Calculated change in volume per atom and substitution energy for point defects in crystals that contain phosphorus

For 7 point defects in crystals that contain phosphorus, we calculated the change in volume per atom and substitution energy with PBE, using VASP, and collect the results here.

```
crystal     crystal structure                      defect  change in volume (%)  substitution energy (eV)
GaInAsP                   R3m   O-doped, cell of 32 atoms                 -2.25                    -1.122
K2NaInP2                 C2/c  Mg-doped, cell of 24 atoms                 -1.08                     0.090
TaNbAsP                    Pc  Mo-doped, cell of 32 atoms                 -0.55                     0.957
Ga4InAs3P2                R3m  Ge-doped, cell of 40 atoms                 -0.34                     0.600
AlIn5P6                    Pm  Hg-doped, cell of 24 atoms                 -0.24                     1.462
AlIn2As2P                P3m1  Sn-doped, cell of 24 atoms                  1.42                     0.959
CaCuP                P6_3/mmc  Cd-doped, cell of 24 atoms                  3.17                     1.456
```

On the whole, entries whose change in volume per atom is larger also show a higher substitution energy. Ge-doped Ga4InAs3P2 runs against this trend: its change in volume per atom is larger than that of Mo-doped TaNbAsP (-0.34 % against -0.55 %), yet its substitution energy, at 0.600 eV, is lower than the 0.957 eV of Mo-doped TaNbAsP. Of all entries, Hg-doped AlIn5P6 has the highest substitution energy, at 1.462 eV, and O-doped GaInAsP the lowest, at -1.122 eV.